### Comparing volume per atom and density across crystals of space group R-3m

Below are 19 crystals of space group R-3m. Their volume per atom and density come from calculations with MACE-MPA-0, run in MACE.

```
crystal,volume per atom (Å³),density (g/cm³)
GaSb,30.08,5.286
HoScSb2,27.42,6.866
LiPrTl2,26.51,8.717
Si3Sn2,25.97,4.114
GdGa,25.52,7.386
HfSn3S8,23.95,4.570
Sn4P3,23.65,5.694
Au3Pd3Sn2,18.36,12.976
Li4GaIn2As,17.91,4.660
SrPbF4,17.49,5.866
K2CdSe2O6,17.16,3.911
Sr2Ga2HgO6,17.16,5.379
Al3Pt,16.00,7.163
YInN2,13.88,6.930
AlCu,13.68,5.496
Sc3GaCu2O8,11.83,4.607
ZrTa4C5,11.48,12.654
TiMo3N4,10.26,7.927
TiMoC2,10.26,6.793
```

The density does not follow the volume per atom in any obvious way. Neither one rises or falls with the other across the table. Density is the mean atomic mass divided by the volume per atom. With the mass in u and the volume in Å³, we multiply by 1.6605 to get g/cm³.